### Calculated values: lattice parameter a and density of crystals with the diamond structure

This table gives calculated lattice parameter a and density for 9 crystals with the diamond structure. The calculations used revPBE and were run in VASP 6.6.1.

| crystal | a (Å) | density (g/cm³) |
|---|---|---|
| V | 5.37 | 4 |
| Ge | 5.80 | 5 |
| In | 6.82 | 5 |
| Si | 5.49 | 2 |
| Se | 6.39 | 4 |
| Pb | 7.13 | 8 |
| Rh | 5.55 | 8 |
| Te | 7.25 | 4 |
| Fe | 4.89 | 6 |

The largest lattice parameter a belongs to Te (7.25 Å), the smallest to Fe (4.89 Å). No clear relation between the density and the lattice parameter a is apparent in this table.